## Table of point defects in crystals that contain mercury: change in volume per atom and distance to the site's neighbours

Below, the change in volume per atom and distance to the site's neighbours of 18 point defects in crystals that contain mercury are shown. These values were obtained from PBEsol calculations in the unnamed code.

| crystal | crystal structure | defect | change in volume (%) | mean distance to neighbours (Å) |
|---|---|---|---|---|
| Ag5HgSn2 | Pm | 5% Pb | 3.70 | 3.18 |
| CdHgSeS | Pmm2 | Bi-doped, cell of 32 atoms | 2.32 | 2.80 |
| AlCuHg2S4 | I-4 | Bi-doped, cell of 40 atoms | 1.49 | 2.75 |
| ZnCd3HgTe5 | Cm | In-doped, cell of 30 atoms | 1.23 | 2.85 |
| AlAgHg2S4 | I-42m | In-doped, cell of 32 atoms | 0.92 | 2.52 |
| HgTe | P3_221 | Cl-doped, +2.25% biaxial strain in the (0001) plane, cell of 24 atoms | 0.60 | 2.66 |
| CuAgHgSnTe4 | I-4 | Pd-doped, cell of 40 atoms | 0.39 | 2.59 |
| Mg3Zn2HgO6 | C2 | N-doped, cell of 36 atoms | 0.25 | 2.02 |
| MgHg3Te4 | I-42m | Cd-doped, cell of 32 atoms | -0.12 | 2.81 |
| MgHg4Te5 | I-4m2 | Al-doped, cell of 30 atoms | -0.23 | 2.65 |
| ZnHg3Se2S2 | Pmm2 | P-doped, cell of 32 atoms | -0.26 | 2.43 |
| GaCuHg2Se4 | I-4 | Zn-doped, cell of 40 atoms | -0.28 | 2.44 |
| LaHg | P4/mmm | Ga-doped, +3% biaxial strain in the (001) plane, cell of 32 atoms | -0.45 | 3.53 |
| HgSn2Pb3Se6 | P-1 | Al-doped, cell of 36 atoms | -0.77 | 2.69 |
| In2HgS4 | I4_1/amd | Si-doped, cell of 28 atoms | -2.01 | 2.39 |
| CdHgTeS | R3m | Cu-doped, cell of 28 atoms | -2.70 | 2.45 |
| InHg | R-3m | 12.5% Si, +2.4% biaxial strain in the (0001) plane | -3.05 | 2.81 |
| KHg2 | Imma | La-doped, cell of 24 atoms | -3.31 | 3.70 |

For these crystals, the distance to the site's neighbours cannot be told from the change in volume per atom. No clear relation is found. Of all entries, the change in volume per atom of Ag5HgSn2 with 5% Pb is largest (3.70 %). That of La-doped KHg2 is smallest (-3.31 %).